## Volume per atom and Debye temperature of crystals that contain gallium

For 11 crystals that contain gallium we have calculated the volume per atom and Debye temperature with HSE06, and the runs were done in the unnamed code. The results are tabulated below.

```
crystal             volume per atom (Å³)  elastic Debye temperature (K)
GaIn3Sb2P2 (R3m)                   28.67                         264.12
La3GaO (Pm-3m)                     25.04                         284.77
BaMgGa3 (I-4m2)                    23.90                         298.68
Ga2CuPSeS (C222_1)                 20.47                         354.00
GaB2SbAs2 (P3m1)                   18.02                         464.45
Ga2Ru (P4/mmm)                     16.67                         400.59
GaPd (CsCl type)                   14.70                         241.12
Al4GaIr5 (P4/mmm)                  13.40                         416.30
GaNi5P (P4/mmm)                    11.23                         513.37
Sc4GaN5 (R-3m)                     10.90                         797.26
GaN (rock salt)                     9.32                         737.97
```

Taken across the table, the crystals with the larger volume per atom mostly show the lower Debye temperature. BaMgGa3 goes against this: its volume per atom is larger than that of GaPd (23.90 Å³ against 14.70 Å³), yet its Debye temperature is higher (298.68 K against 241.12 K). Of the crystals listed, Sc4GaN5 has the highest Debye temperature, at 797.26 K, whilst GaPd has the lowest, at 241.12 K.